Basal-plane product of resistivity and mean free path, density of states near the Fermi level and density across a set of crystals of three elements

The workflow computed basal-plane product of resistivity and mean free path, density of states near the Fermi level and density for 12 crystals of three elements. It used r2SCAN as the method and the unnamed code as the program. The results are collected in the following table. Unlike the other values, the mean atomic mass requires no calculation. The formula determines it.

| crystal | basal-plane product of resistivity and mean free path (×10⁻¹⁶ Ω m²) | DOS within 0.2 eV of the Fermi level (states/eV per atom) | mean atomic mass (u) | density (g/cm³) |
|---|---|---|---|---|
| Hf2TaC3 (I4/mmm) | 13.64 | 0.195 | 96 | 13.277 |
| YHfN2 (R-3m) | 12.49 | 0.214 | 74 | 9.523 |
| HfNbN (P3m1) | 32.60 | 0.219 | 95 | 10.914 |
| Ti3C2N (P-3m1) | 11.31 | 0.219 | 30 | 5.072 |
| NiRuSi4 (P4/mmm) | 11.20 | 0.345 | 45 | 5.435 |
| HfMo2C3 (P-3m1) | 8.94 | 0.508 | 68 | 10.260 |
| Nb2AlC (R-3m) | 11.08 | 0.558 | 56 | 6.298 |
| VWC2 (R3m) | 8.85 | 0.582 | 65 | 8.909 |
| BaNi2P2 (I4/mmm) | 8.26 | 0.678 | 63 | 5.730 |
| LaNi2Si2 (I4/mmm) | 12.48 | 0.712 | 62 | 6.378 |
| CaGaC (P4/nmm) | 8.72 | 0.767 | 41 | 3.842 |
| Al2CuRu3 (P4/mmm) | 5.28 | 1.070 | 70 | 8.914 |

Of all crystals in the table, HfNbN has the largest basal-plane product of resistivity and mean free path, with 32.60 ×10⁻¹⁶ Ω m². Al2CuRu3 has the smallest, with 5.28 ×10⁻¹⁶ Ω m². The data show an inverse tendency. A higher density of states near the Fermi level generally comes with a smaller basal-plane product of resistivity and mean free path. LaNi2Si2 and HfMo2C3 are an example of an exception. Although the density of states near the Fermi level of LaNi2Si2 is higher, at 0.712 states/eV per atom against 0.508 states/eV per atom, its basal-plane product of resistivity and mean free path is larger, at 12.48 ×10⁻¹⁶ Ω m² against 8.94 ×10⁻¹⁶ Ω m². Averaged over the 3 crystals that contain nitrogen, the basal-plane product of resistivity and mean free path is 18.80 ×10⁻¹⁶ Ω m². Averaged over the others, it is 9.83 ×10⁻¹⁶ Ω m².